**Crystals that contain gallium, calculated band gaps**

PySCF calculations with B3PW91 gave the band gaps of the 15 crystals that contain gallium tabulated below. The crystal structures were relaxed beforehand with PBEsol. The mean atomic mass is taken from the formula, not from any calculation.

| crystal | structure | band gap (eV) | mean atomic mass (u) |
|---|---|---|---|
| AlGa3As3P | Pm | 2.08 | 61.49 |
| AlGaIn2P4 | P3m1 | 1.96 | 56.28 |
| GaB3SbAs3 | Pmm2 | 1.35 | 56.08 |
| GaBP2 | P-4m2 | 1.53 | 35.62 |
| Ga4As3P | Amm2 | 1.91 | 66.83 |
| GaSb | zinc blende | 1.05 | 95.74 |
| Sc2AlGaN4 | P3m1 | 4.17 | 30.33 |
| AlGaIn2As4 | P3m1 | 0.94 | 78.25 |
| GaAlAs2 | Pmc2_1 | 2.17 | 61.64 |
| GaIn2P3 | P3m1 | 1.67 | 65.38 |
| Ga2SbAs | P-4m2 | 0.90 | 84.03 |
| GaAlAs2 | P-4m2 | 2.16 | 61.64 |
| GaInCu2O4 | P-3m1 | 1.79 | 46.95 |
| ScGaCu2O4 | P-3m1 | 2.46 | 38.22 |
| Ga2SbP | P-4m2 | 1.20 | 73.05 |

The band gap ranges from 0.90 eV for Ga2SbAs to 4.17 eV for Sc2AlGaN4. Mean atomic mass and band gap tend to run opposite ways: a higher mean atomic mass mostly means a smaller band gap. GaAlAs2 (Pmc2_1) is an exception: its mean atomic mass is higher than that of GaBP2 (61.64 u against 35.62 u), yet its band gap is larger (2.17 eV against 1.53 eV).